## Crystals that contain carbon: calculated formation energy and density of states near the Fermi level

For 10 crystals that contain carbon, the formation energy and density of states near the Fermi level were calculated with PBEsol in VASP and are given in the table. The mean atomic mass is not a result of the calculations but follows from the formula.

```
crystal               formation energy (eV/atom)  mean atomic mass (u)  DOS within 0.2 eV of the Fermi level (states/eV per atom)
Ru2MoCN2 (P3m1)                           0.2966                 56.35                                                       0.38
MoC (zinc blende)                         0.4555                 53.98                                                       0.60
SiGe5C2 (P3m1)                            0.5070                 51.91                                                       0.13
HfAlWC (R3m)                             −0.3569                100.33                                                       0.44
Si3SnC4 (Pm)                              0.7048                 31.38                                                       0.21
BeGeTeC (I2_12_12_1)                      0.4320                 55.31                                                       0.16
ZrHfC2 (P4/nmm)                          −0.9809                 73.43                                                       0.14
Nb4WC5 (R-3m)                            −0.4825                 61.55                                                       0.43
Mo2AlC (P6_3/mmc)                        −0.2197                 57.72                                                       0.49
Si3Sn2Pb2C3 (R3m)                         0.3450                 77.21                                                       0.22
```

MoC has the highest density of states near the Fermi level in the set, 0.60 states/eV per atom, while SiGe5C2 has the lowest density of states near the Fermi level, 0.13 states/eV per atom. The table shows no clear relation between the density of states near the Fermi level and the mean atomic mass. For the 3 crystals that contain molybdenum, the mean density of states near the Fermi level is 0.49 states/eV per atom, against 0.25 states/eV per atom for the rest.